This table holds the mean nearest-neighbour distance, Debye temperature and longitudinal speed of sound of 9 crystals that contain tantalum, calculated with LDA in SIESTA 5.4.2.

```
crystal	mean nearest-neighbour distance (Å)	elastic Debye temperature (K)	longitudinal speed of sound (km/s)
Ta3W5 (Pmmm)	2.7350	331.8	4.9
TaCo6W (P-6m2)	2.4359	509.0	6.3
BaSrScTaO6 (F-43m)	2.1541	563.5	6.9
NaTaO2 (P6_3/mmc)	2.1632	556.0	6.1
TaNbTe8 (P422)	2.8631	177.7	3.1
TaAl3 (I4/mmm)	2.6812	534.2	6.5
TaFeSb (half-Heusler)	2.5345	377.8	5.4
ScTaPb2O6 (P4/mmm)	2.1216	439.2	5.7
TaW (Cmmm)	2.7398	293.8	4.6
```

As a rule in this table, a higher Debye temperature goes together with a higher longitudinal speed of sound. I note NaTaO2 against TaCo6W as an exception: the Debye temperature is 556.0 K vs. 509.0 K, so the Debye temperature of NaTaO2 is higher, while its longitudinal speed of sound, 6.1 km/s, is lower than the 6.3 km/s I get for TaCo6W. Among the entries, 3 crystals contain oxygen. Their mean longitudinal speed of sound is 6.2 km/s, while the others average 5.1 km/s.